## Maximum zone-centre phonon frequency without LO shift, Debye temperature, longitudinal speed of sound and Poisson's ratio for crystals of two elements

For 15 crystals of two elements, the table reports maximum zone-centre phonon frequency without LO shift, Debye temperature, longitudinal speed of sound and Poisson's ratio. All entries come from PET-MAD-S 1.6 calculations run in UPET 0.3.1.

```
crystal    structure  max. phonon at Γ, no LO shift (cm⁻¹)  elastic Debye temperature (K)  longitudinal speed of sound (km/s)  Poisson's ratio
SrSn2         P4_332                                179.83                          102.8                               2.923             0.44
CuBr     zinc blende                                136.43                          172.7                               3.571             0.40
ZnO      zinc blende                                389.52                          387.8                               5.909             0.38
Ag3Pt           Pmmm                                167.89                          204.4                               3.436             0.37
Ag3Pt         I4/mmm                                176.19                          212.3                               3.502             0.36
MgS         wurtzite                                338.66                          365.3                               6.385             0.35
GaRu       CsCl type                                210.67                          378.7                               5.244             0.32
InAs     zinc blende                                206.24                          224.6                               3.948             0.31
MoN          WC type                                391.82                          546.2                               6.755             0.31
TaW3            Ama2                                239.45                          322.3                               4.540             0.29
ZrZn3     Cu3Au type                                229.81                          359.6                               4.934             0.27
ZnTe          P6_422                                188.74                          248.6                               3.909             0.26
Si9Ge5            Cm                                490.62                          455.1                               6.532             0.24
AlIr7          Fm-3m                                254.53                          386.0                               4.842             0.24
Ge3C              Cm                                609.45                          435.9                               5.786             0.24
```

Ge3C has the highest maximum zone-centre phonon frequency without LO shift in the table, at 609.45 cm⁻¹, and CuBr the lowest, at 136.43 cm⁻¹. Maximum zone-centre phonon frequency without LO shift and Debye temperature tend to rise together here: where the maximum zone-centre phonon frequency without LO shift is higher, the Debye temperature is usually higher too. Consider SrSn2 and Ag3Pt (Pmmm). Although the maximum zone-centre phonon frequency without LO shift of SrSn2 is higher (179.83 cm⁻¹ against 167.89 cm⁻¹), its Debye temperature is lower: 102.8 K against 204.4 K.